Here are 8 crystals of space group P4/mmm. Their density and volume per atom were calculated with r2SCAN in GPAW. The mean atomic mass is not a computed result, it follows from the formula.

```
crystal  density (g/cm³)  mean atomic mass (u)  volume per atom (Å³)
Rb2IBr              3.38                  94.4                 46.46
K2IBr               2.91                  71.2                 40.61
Na2IBr              3.46                  63.2                 30.33
GaCuSeS             5.96                  61.1                 17.02
NaLiBr2             3.30                  47.4                 23.84
Al4CuAg             4.43                  46.6                 17.47
LiCdH2              4.26                  30.3                 11.84
RbLiH2              1.99                  23.6                 19.72
```

The volume per atom ranges from 11.84 Å³ for LiCdH2 to 46.46 Å³ for Rb2IBr. Crystals with a higher mean atomic mass mostly have a larger volume per atom too. GaCuSeS and RbLiH2 go against this: GaCuSeS has the higher mean atomic mass (61.1 u vs 23.6 u), yet its volume per atom is smaller (17.02 Å³ vs 19.72 Å³).